# Crystals of three elements: density of states near the Fermi level, degree of spin polarisation near the Fermi level and maximum atomic spin moment

Below you'll find the density of states near the Fermi level, degree of spin polarisation near the Fermi level and maximum atomic spin moment of 11 crystals of three elements. Everything was calculated in the unnamed plane-wave code at the r2SCAN level. The structures themselves were relaxed beforehand with PBEsol.

```
crystal    structure  DOS within 0.2 eV of the Fermi level (states/eV per atom)  degree of spin polarisation (%)  max. spin moment of an atom (μB)
AlCo2Cu         C2/c                                                      0.537                            43.38                               1.7
FeCuSe2        P-42m                                                      0.578                            15.17                               3.2
Co3Ag3Sn2       P4mm                                                      0.621                            57.16                               1.9
Fe5CoNi2        Cmm2                                                      0.635                            55.75                               2.9
Fe6AgPt       P4/mmm                                                      0.958                            73.22                               3.0
CoCuAg2       P4/mmm                                                      0.420                            33.85                               2.1
VSbO4           Cmmm                                                      0.122                            65.37                               1.5
Fe3Ag3Sb2       P4mm                                                      0.444                            37.42                               2.8
Al4CoNi3       Im-3m                                                      0.350                            15.75                               1.2
Al2Co3Pt3       Fmmm                                                      0.481                            70.72                               1.8
FeNi6Pt       P4/mmm                                                      0.965                            66.96                               3.1
```

There's a general trend here: the larger the maximum atomic spin moment, the higher the density of states near the Fermi level, more or less. CoCuAg2 and AlCo2Cu don't follow the trend. The maximum atomic spin moment of CoCuAg2 is 2.1 μB, that of AlCo2Cu 1.7 μB, yet CoCuAg2 has the lower density of states near the Fermi level: 0.420 states/eV per atom against 0.537 states/eV per atom.

The 5 crystals that contain iron have a mean maximum atomic spin moment of 3.0 μB, the rest 1.7 μB. Of all the crystals listed, FeCuSe2 comes out with the largest maximum atomic spin moment, 3.2 μB, while Al4CoNi3 has the smallest, 1.2 μB.